Calculated formation energy and band gap of crystals of space group P2 that contain sulfur

The table below gives formation energy and band gap for 10 crystals of space group P2 that contain sulfur, calculated with r2SCAN using GPAW. The mean atomic mass is included for reference. It follows from the formula and involves no calculation of the crystal.

```json
[
  {"crystal": "Mg3ZnBe2Cd2S8", "mean atomic mass (u)": 39.9, "formation energy (eV/atom)": -1.2202, "band gap (eV)": 3.188},
  {"crystal": "ZnCd5SeS5", "mean atomic mass (u)": 72.2, "formation energy (eV/atom)": -0.8294, "band gap (eV)": 1.507},
  {"crystal": "ZrSnTeS3", "mean atomic mass (u)": 72.3, "formation energy (eV/atom)": -0.8172, "band gap (eV)": 1.506},
  {"crystal": "Zn2Cd2TeSe2S", "mean atomic mass (u)": 84.1, "formation energy (eV/atom)": -0.7317, "band gap (eV)": 1.092},
  {"crystal": "Zn6TeSe3S2", "mean atomic mass (u)": 68.4, "formation energy (eV/atom)": -0.6502, "band gap (eV)": 1.005},
  {"crystal": "Hg6TeSe3S2", "mean atomic mass (u)": 136.0, "formation energy (eV/atom)": -0.2147, "band gap (eV)": 0.909},
  {"crystal": "Pb6TeSe3S2", "mean atomic mass (u)": 139.3, "formation energy (eV/atom)": -0.6263, "band gap (eV)": 0.665},
  {"crystal": "Cd6TeSe3S2", "mean atomic mass (u)": 91.9, "formation energy (eV/atom)": -0.6361, "band gap (eV)": 0.520},
  {"crystal": "ZrWSn2Se4S4", "mean atomic mass (u)": 79.7, "formation energy (eV/atom)": -0.7150, "band gap (eV)": 0.000},
  {"crystal": "AlCuMo2S8", "mean atomic mass (u)": 44.9, "formation energy (eV/atom)": -0.5114, "band gap (eV)": 0.000}
]
```

Take the series Zn6TeSe3S2 1.005 eV, Cd6TeSe3S2 0.520 eV, Hg6TeSe3S2 0.909 eV. One element moves down its group at each step, yet the band gap does not change in one direction throughout. The band gap and the formation energy mostly move in opposite directions: a larger band gap usually comes with a lower formation energy. Compare Hg6TeSe3S2 with ZrWSn2Se4S4. Although Hg6TeSe3S2 has the larger band gap (0.909 eV, against 0.000 eV), its formation energy of −0.2147 eV/atom is higher than the −0.7150 eV/atom of ZrWSn2Se4S4. On average, the band gap is 1.698 eV for the 4 crystals that contain zinc, and 0.600 eV for the rest.